We calculated the electron affinity, minimum direct gap and surface energy of 14 films with (010) faces with PBEsol, using VASP. The table shows the results.

| crystal | crystal structure | film | electron affinity (eV) | minimum direct gap (eV) | surface energy (J/m²) |
|---|---|---|---|---|---|
| Na3Ag2Cl5(010) | Immm | 11.0 Å | 3.1 | 2.0 | 0.17 |
| Hg6Te5Se(010) | Cm | 6.8 Å | 4.2 | 0.7 | 0.20 |
| PbF2(010) | Pnma | 3.9 Å | 2.3 | 4.6 | 0.21 |
| GeSnS2(010) | Cm | 7.7 Å | 3.9 | 0.9 | 0.24 |
| Ge2TeS(010) | Cm | 8.0 Å | 4.1 | 0.8 | 0.30 |
| AlAuAsBr(010) | Cc | 22.8 Å | 3.6 | 1.6 | 0.31 |
| GeSnTeSe(010) | Cm | 6.3 Å | 4.2 | 0.7 | 0.40 |
| Ga4InSb2As3(010) | Cm | 4.2 Å | 3.8 | 1.5 | 0.48 |
| GaAlSb2(010) | Pmc2_1 | 7.5 Å | 4.1 | 0.7 | 0.54 |
| AlGa3InAs5(010) | Imm2 | 4.1 Å | 3.8 | 1.3 | 0.56 |
| In6AsP5(010) | Cm | 6.3 Å | 4.7 | 0.8 | 0.72 |
| AlGaBP3(010) | Imm2 | 3.6 Å | 4.0 | 1.5 | 0.74 |
| TiGeO4(010) | Cmmm | 16.1 Å | 6.6 | 1.0 | 1.03 |
| MgZnCdO3(010) | Cm | 6.6 Å | 4.3 | 1.5 | 1.05 |

The minimum direct gap and the electron affinity tend to move in opposite directions: a larger minimum direct gap usually goes with a smaller electron affinity. TiGeO4(010) and GaAlSb2(010) break the pattern. The minimum direct gap is 1.0 eV for TiGeO4(010) and 0.7 eV for GaAlSb2(010), yet the electron affinity of TiGeO4(010), 6.6 eV, is larger than the 4.1 eV of GaAlSb2(010).